**Calculated mean nearest-neighbour distance and band gap for single layers**

This table holds mean nearest-neighbour distance and band gap of 8 single layers, each computed with rev-vdW-DF2 using CP2K.

| crystal | mean nearest-neighbour distance (Å) | band gap (eV) |
|---|---|---|
| C | 1.425 | 0.000 |
| MoSeS | 2.462 | 1.586 |
| HfS2 | 2.536 | 1.327 |
| MgCl2 | 2.537 | 5.865 |
| Mg3Br4Cl2 | 2.617 | 4.927 |
| TaMoTe3Se | 2.681 | 0.000 |
| ZrBr | 2.788 | 0.000 |
| In2BiSbTe3Se3 | 2.810 | 0.686 |

In this set, the mean nearest-neighbour distance does not follow the band gap in any clear way.